**On the electron affinity, surface energy, ionisation energy and minimum direct gap of films that contain selenium**

Calculations with PBEsol in the unnamed plane-wave code provide the electron affinity, surface energy, ionisation energy and minimum direct gap of 9 films that contain selenium, which are set out in the table below.

| crystal | crystal structure | film | electron affinity (eV) | surface energy (J/m²) | ionisation energy (eV) | minimum direct gap (eV) |
|---|---|---|---|---|---|---|
| BaSe(110) | rock salt | 6.9 Å | 2.49 | 0.72 | 3.55 | 1.1 |
| Zn5TeSe2S2(100) | Imm2 | 4.0 Å | 3.33 | 0.34 | 5.17 | 1.8 |
| Mg2Cd3Te3Se2(010) | Cm | 8.9 Å | 3.80 | 0.33 | 5.63 | 1.8 |
| CdSe(10-10) | wurtzite | 11.2 Å | 4.54 | 0.30 | 5.68 | 1.1 |
| KNaSe(110) | half-Heusler | 7.7 Å | 2.20 | 0.26 | 3.97 | 1.9 |
| Cd2TeSe(11-20) | P3m1 | 8.9 Å | 4.06 | 0.23 | 5.59 | 1.5 |
| ZnCdHg4Se6(010) | Cm | 12.8 Å | 4.91 | 0.20 | 5.42 | 0.5 |
| Ag2SiSe3(010) | Cmc2_1 | 10.8 Å | 4.33 | 0.20 | 5.28 | 1.0 |
| BeCdHgSe3(11-20) | P3m1 | 8.1 Å | 4.33 | 0.17 | 5.69 | 1.4 |

On the whole, crystals with a larger electron affinity tend to have a smaller minimum direct gap, although the tendency is not without exceptions. Cd2TeSe(11-20) runs against this tendency: its electron affinity of 4.06 eV is larger than that of BaSe(110) (2.49 eV), yet its minimum direct gap, 1.5 eV, is larger than the 1.1 eV found for BaSe(110). The largest electron affinity in the table is found for ZnCdHg4Se6(010), namely 4.91 eV, and the smallest for KNaSe(110), namely 2.20 eV.